**Crystals of space group P-3m1 that contain carbon and their lattice parameter a, product of resistivity and mean free path and electron–phonon coupling constant**

We calculated the lattice parameter a, product of resistivity and mean free path and electron–phonon coupling constant of 15 crystals of space group P-3m1 that contain carbon with PBEsol, using the unnamed code, and collected the results in the table.

```
crystal,a (Å),resistivity × mean free path (×10⁻¹⁶ Ω m²),electron–phonon coupling λ
ZrTi2C3,3.14,25.21,0.199
Hf2TiC3,3.19,25.14,0.212
Hf2CO,3.16,19.77,0.504
Ti3C2,3.07,15.94,0.327
Hf3C2N,3.24,15.35,0.276
Hf2TiC2N,3.18,14.96,0.276
Ti3C2N,3.01,12.37,0.319
Hf2TaC2N,3.20,11.63,0.514
TaNbC2,3.11,10.94,0.673
HfTa2C3,3.18,10.44,0.566
ZrTa2C3,3.19,9.96,0.581
HfTi2CN2,3.09,9.22,0.532
VWC2,2.88,7.85,0.718
TaNb2C3,3.14,7.83,0.767
VMoC2,2.87,7.27,0.830
```

- Compare the electron–phonon coupling constant and product of resistivity and mean free path columns: a larger electron–phonon coupling constant tends to go with a smaller product of resistivity and mean free path.
- One pair that goes against it is Hf2CO (electron–phonon coupling constant 0.504, product of resistivity and mean free path 19.77 ×10⁻¹⁶ Ω m²) and Hf2TiC2N (electron–phonon coupling constant 0.276, product of resistivity and mean free path 14.96 ×10⁻¹⁶ Ω m²). Hf2CO has the larger electron–phonon coupling constant, yet its product of resistivity and mean free path is larger.
- ZrTi2C3 has the largest product of resistivity and mean free path, 25.21 ×10⁻¹⁶ Ω m², and VMoC2 the smallest, 7.27 ×10⁻¹⁶ Ω m².
- Averaged over the 6 crystals that contain titanium, the product of resistivity and mean free path is 17.14 ×10⁻¹⁶ Ω m². The remaining crystals average 11.23 ×10⁻¹⁶ Ω m².